**Formation energy, mean nearest-neighbour distance and effective electron mass of crystals of four elements**

We calculate the formation energy, mean nearest-neighbour distance and effective electron mass of 16 crystals of four elements with LDA in CP2K and collect the values in the table below. The formula alone fixes the mean atomic mass, so it is not a calculated result.

| crystal | structure | formation energy (eV/atom) | mean nearest-neighbour distance (Å) | mean atomic mass (u) | electron mass (mₑ) |
|---|---|---|---|---|---|
| LaYV2O8 | I-4m2 | -3.29 | 1.8101 | 38 | 1.055 |
| Y2VAsO8 | I-4m2 | -2.97 | 1.7889 | 36 | 1.976 |
| Mg2TiGeO6 | R3 | -2.80 | 1.8841 | 27 | 1.335 |
| FeSiGeO6 | P2 | -1.89 | 1.6591 | 28 | 2.079 |
| Mg2SiGeN4 | P2_1 | -1.20 | 1.8384 | 26 | 0.321 |
| Sc3SbTe3Se3 | Pm | -1.12 | 2.7094 | 88 | 0.775 |
| YScIn2N4 | P3m1 | -1.09 | 2.1235 | 52 | 0.160 |
| MgZnCd2S4 | R3m | -0.91 | 2.4056 | 55 | 0.148 |
| AlCuI3Br | Cm | -0.85 | 2.6351 | 92 | 0.609 |
| Mg3Cd3Te5Se | Cm | -0.62 | 2.7210 | 94 | 0.115 |
| SiGeSnN4 | I2_12_12_1 | -0.60 | 1.7880 | 39 | 0.288 |
| Al5GaAsP5 | Pmm2 | -0.57 | 2.3549 | 36 | 0.312 |
| SiGe4SnN8 | Pm | -0.50 | 1.8013 | 39 | 0.306 |
| AlGa2As2P | P3m1 | -0.42 | 2.3903 | 58 | 0.068 |
| Ga7As2P3N2 | Cm | -0.34 | 2.1776 | 54 | 0.072 |
| SnPbSeC | R3m | 0.62 | 2.3872 | 104 | 0.323 |

A larger effective electron mass tends to go with a lower formation energy. Compare SnPbSeC with MgZnCd2S4: SnPbSeC has the larger effective electron mass (0.323 mₑ versus 0.148 mₑ) but the higher formation energy (0.62 eV/atom versus -0.91 eV/atom).